We calculated maximum lasting d-shell moment and maximum instantaneous d-shell moment for 9 crystals that contain iron. The runs used PBEsol+DMFT in w2dynamics 1.1.5 on the bands of Quantum ESPRESSO 7.5. Results are in the table. Structures were not relaxed in these runs. They had been relaxed earlier with PBEsol. The calculations assume a paramagnet at 600 K. The calculations do not give the mean atomic mass. The formula fixes it.

| crystal | max. lasting moment of a d shell (μB) | max. instantaneous moment of a d shell (μB) | mean atomic mass (u) |
|---|---|---|---|
| FeBi2 (I4/mcm) | 2.1 | 2.458 | 157.9 |
| Fe2CoPt (I4/mmm) | 2.1 | 2.545 | 91.4 |
| FeNiPd2 (P4/mmm) | 2.9 | 3.013 | 81.8 |
| Fe2Se3 (R-3c) | 0.3 | 1.685 | 69.7 |
| MnFeRhSi (F-43m) | 3.4 | 3.571 | 60.4 |
| Fe3Ge (Fm-3m) | 2.4 | 2.608 | 60.0 |
| Fe6CoGe (P4/mmm) | 2.2 | 2.537 | 58.3 |
| FeCoNi2 (P4/mmm) | 2.3 | 2.611 | 58.0 |
| Fe6Si (R-3m) | 2.0 | 2.442 | 51.9 |

Crystals with a larger maximum instantaneous d-shell moment mostly have a larger maximum lasting d-shell moment as well. The trend fails for Fe2CoPt and Fe6CoGe. Of the two, Fe2CoPt has the larger maximum instantaneous d-shell moment, at 2.545 μB against 2.537 μB. Yet its maximum lasting d-shell moment of 2.1 μB is smaller than the 2.2 μB of Fe6CoGe. The maximum instantaneous d-shell moment of MnFeRhSi is the largest in the set (3.571 μB). The maximum instantaneous d-shell moment of Fe2Se3 is the smallest (1.685 μB).